**Table of Fermi velocities for crystals that contain gallium**

This table contains 13 crystals that contain gallium. Their Fermi velocities were not taken from experiment but calculated with rSCAN in GPAW 26.7.0. Relaxed structures from PBEsol served as input for the calculations reported here. The mean atomic mass listed in the table follows from the formula of each crystal rather than from the computed results.

| crystal | mean atomic mass (u) | mean Fermi velocity (×10⁵ m/s) |
|---|---|---|
| AlGa (CsCl type) | 48.35 | 17.32 |
| AlGa (R-3m) | 48.35 | 14.82 |
| AlGaSbN (P3m1) | 58.12 | 9.40 |
| Ga2Cu (antifluorite) | 67.66 | 12.97 |
| Ga2Cu (P4/mmm) | 67.66 | 11.90 |
| GaBSbAs (P3m1) | 69.30 | 9.31 |
| ZrZn2Ga (P4/mmm) | 72.93 | 6.77 |
| SrGa2 (P6/mmm) | 75.69 | 5.99 |
| TaGaNi2 (Heusler) | 92.01 | 3.96 |
| CeGa2 (P6/mmm) | 93.19 | 1.07 |
| TaGaCu2 (Heusler) | 94.44 | 4.47 |
| LaGaCd (P-6m2) | 107.01 | 4.02 |
| LaGaHg (P-6m2) | 136.41 | 4.40 |

Of all entries, AlGa (CsCl type) has the highest Fermi velocity, at 17.32 ×10⁵ m/s, and CeGa2 the lowest, at 1.07 ×10⁵ m/s. The Fermi velocity and the mean atomic mass largely run in opposite directions: the higher the mean atomic mass, the lower the Fermi velocity in most cases. One deviation is found for LaGaHg and CeGa2. The mean atomic mass is 136.41 u for LaGaHg and 93.19 u for CeGa2, while the Fermi velocity is 4.40 ×10⁵ m/s and 1.07 ×10⁵ m/s, so the Fermi velocity of LaGaHg is higher despite its higher mean atomic mass. Of the crystals listed, 3 contain aluminium. Their mean Fermi velocity is 13.85 ×10⁵ m/s, against 6.49 ×10⁵ m/s for the remaining entries.